### Calculated band gaps of crystals with the zinc-blende structure

Calculations with r2SCAN+rVV10 in VASP provided the band gaps of 9 crystals with the zinc-blende structure, which are summarized in the table below. Before these calculations, all structures were relaxed with PBE. Note on the table: the mean atomic mass follows from the formula and is not an output of the calculations.

```
crystal  mean atomic mass (u)  band gap (eV)
AlP                        29          1.911
BP                         21          1.426
InP                        73          0.887
SnC                        65          0.860
BSb                        66          0.841
InN                        64          0.000
BiSb                      165          0.000
InAs                       95          0.000
GeSn                       96          0.000
```

The series InN 0.000 eV, InP 0.887 eV, InAs 0.000 eV replaces one element by the next one down the same group, and the band gap does not change in a single direction. When the crystals are compared pairwise, the one with the larger band gap mostly has the lower mean atomic mass. Not every pair follows the rule. For InP the band gap is 0.887 eV and for InN it is 0.000 eV, yet the mean atomic mass of InP (73 u) is higher than that of InN (64 u). Crystals that contain phosphorus, of which there are 3, show a mean band gap of 1.408 eV, while the other crystals average 0.283 eV.